Comparing maximum gap near the Fermi level and maximum atomic spin moment across mercury-doped crystals

This table gives calculated maximum gap near the Fermi level and maximum atomic spin moment for 10 mercury-doped crystals. All values come from PBEsol calculations that we run in Quantum ESPRESSO.

| crystal | crystal structure | defect | max. gap near the Fermi level (eV) | max. spin moment of an atom (μB) |
|---|---|---|---|---|
| GaAlN2 | Pmc2_1 | Hg-doped, cell of 32 atoms | 2.223 | 0.167 |
| K2NaAlF6 | Fm-3m | Hg-doped, cell of 40 atoms | 4.197 | 0.311 |
| GaInO3 | Cm | Hg-doped, cell of 30 atoms | 0.496 | 0.213 |
| Sc3InO6 | R3 | Hg-doped, cell of 40 atoms | 3.126 | 0.153 |
| Al2GaInN4 | Pm | Hg-doped, cell of 32 atoms | 1.574 | 0.149 |
| InFe3O6 | R3 | Hg-doped, cell of 40 atoms | 0.217 | 3.514 |
| Tl2SiF6 | Fm-3m | Hg-doped, cell of 36 atoms | 3.171 | 0.464 |
| TiInF4 | P-43m | Hg-doped, cell of 24 atoms | 2.964 | 0.473 |
| BN | wurtzite | Hg-doped, cell of 36 atoms | 3.994 | 0.121 |
| InAlN2 | I-42d | Hg-doped, cell of 40 atoms | 0.686 | 0.118 |

For this set of crystals, knowing the maximum atomic spin moment tells us little about the maximum gap near the Fermi level. For the maximum gap near the Fermi level, we find a mean of 1.510 eV among the 6 crystals that contain indium and a mean of 3.396 eV among the others.